Listed below are the minimum direct gap and lattice parameter c of 7 crystals of space group I4/mmm that contain nitrogen. All values were calculated at the PBEsol level, with SIESTA 5.4.2 used throughout.

| crystal | minimum direct gap (eV) | c (Å) |
|---|---|---|
| Ba2CdN2 | 0.35 | 13.65 |
| Ba2ZnN2 | 0.47 | 12.91 |
| Sr2ZnN2 | 0.67 | 12.80 |
| Ca2ZnN2 | 0.90 | 12.53 |
| Zr2N2O | 1.84 | 11.05 |
| Y2ScInN4 | 0.52 | 9.51 |
| Li2CN2 | 3.77 | 8.62 |

The minimum direct gap ranges from 0.35 eV for Ba2CdN2 to 3.77 eV for Li2CN2. Where the minimum direct gap is larger, the lattice parameter c is mostly smaller. Not every pair fits. For Ca2ZnN2 the minimum direct gap is 0.90 eV and the lattice parameter c is 12.53 Å. For Y2ScInN4 they are 0.52 eV and 9.51 Å. The lattice parameter c of Ca2ZnN2 is larger, although its minimum direct gap is larger. In the series Ca2ZnN2 0.90 eV, Sr2ZnN2 0.67 eV, Ba2ZnN2 0.47 eV, where a single element is replaced by the next element down its group, the minimum direct gap falls at each step.